**Table of band gaps for crystals of four elements**

This entry gives band gaps for 11 crystals of four elements. The values come from LDA calculations in GPAW with local orbitals. The crystal structures come from an earlier relaxation with rVV10. The mean atomic mass is not a calculated result. It follows from the formula.

```
crystal,band gap (eV),mean atomic mass (u)
Ge4NClF4 (Cm),2.54,41.60
Cd2AsPSe6 (R3),0.68,80.45
ScGe2SbTe5 (P3m1),0.43,105.55
SrPbPCl (Pmm2),0.33,90.31
GeBi2Sb2Te7 (P-3m1),0.28,135.61
SrPbPBr (Pmm2),0.16,101.42
NbReMo2S8 (P-6m2),0.00,60.62
NbWMo2S8 (P-6m2),0.00,60.43
WSnSeS3 (P3m1),0.00,79.62
Ga2GeBi2Te7 (P-3m1),0.00,126.94
In2GeBi2Te7 (P-3m1),0.00,134.45
```

Sorting by mean atomic mass does not put the band gap in any clear order.